**Sulfur-doped crystals and their change in volume per atom, substitution energy, density of states near the Fermi level and distance to the site's neighbours**

The table below lists the change in volume per atom, substitution energy, density of states near the Fermi level and distance to the site's neighbours of 16 sulfur-doped crystals. All values were calculated with HSE06 in the unnamed code.

| crystal | crystal structure | defect | change in volume (%) | substitution energy (eV) | DOS within 0.4 eV of the Fermi level (states/eV per atom) | mean distance to neighbours (Å) |
|---|---|---|---|---|---|---|
| In7Sb2As5 | C2/m | S-doped, cell of 28 atoms | -1.55 | -1.5 | 0.4 | 2.8371 |
| La3GaO | Pm-3m | S-doped, cell of 35 atoms | 3.73 | 2.8 | 0.5 | 2.6844 |
| In8As5N3 | I-4m2 | S-doped, cell of 32 atoms | -0.53 | -1.3 | 0.1 | 2.5934 |
| CdO | rock salt | S-doped, cell of 32 atoms | 3.30 | 1.7 | 0.0 | 2.5242 |
| TiSe | NiAs type | S-doped, cell of 36 atoms | -0.61 | -0.6 | 0.4 | 2.4724 |
| TaC | rock salt | S-doped, cell of 54 atoms | 1.66 | 1.6 | 0.3 | 2.4427 |
| Hf8CN4 | R-3m | S-doped, cell of 26 atoms | 2.89 | 2.0 | 0.4 | 2.4086 |
| VO2 | P4_2/mnm | S-doped, cell of 24 atoms | 14.37 | 1.9 | 0.0 | 2.3983 |
| Ba2IrO4 | I4/mmm | S-doped, cell of 35 atoms | 3.19 | 1.8 | 0.3 | 2.3301 |
| TiC | rock salt | S-doped, cell of 54 atoms | 1.67 | -0.4 | 0.1 | 2.3049 |
| Cu3AsSe4 | I-42m | S-doped, cell of 32 atoms | -0.98 | -0.1 | 0.0 | 2.2925 |
| Ti2O | CdI2 type | S-doped, cell of 27 atoms | 3.75 | 3.9 | 0.3 | 2.2610 |
| Ti2AlC | P6_3/mmc | S-doped, cell of 32 atoms | 2.00 | 0.3 | 0.3 | 2.2502 |
| In2Ni3Se2 | R-3m | S-doped, cell of 28 atoms | -0.78 | -0.4 | 0.3 | 2.1330 |
| IrO2 | P4_2/mnm | S-doped, cell of 24 atoms | 3.79 | 2.0 | 0.3 | 2.1044 |
| HfB2 | P6/mmm | S-doped, cell of 54 atoms | 1.11 | 5.6 | 0.2 | 1.9840 |

The highest substitution energy in the table was found for S-doped HfB2 (5.6 eV), the lowest for S-doped In7Sb2As5 (-1.5 eV). Crystals with a higher substitution energy generally also had a larger change in volume per atom. A comparison of S-doped HfB2 and S-doped CdO gave a contrary result: S-doped HfB2 had a higher substitution energy (5.6 eV, against 1.7 eV for S-doped CdO), but its change in volume per atom was smaller (1.11 %, against 3.30 %). Another exception involved S-doped La3GaO and S-doped VO2. Although S-doped La3GaO had the higher substitution energy, at 2.8 eV against 1.9 eV for S-doped VO2, its change in volume per atom of 3.73 % was smaller than the 14.37 % found for S-doped VO2. The 3 crystals that contain indium had a mean substitution energy of -1.1 eV, against 1.7 eV for the others.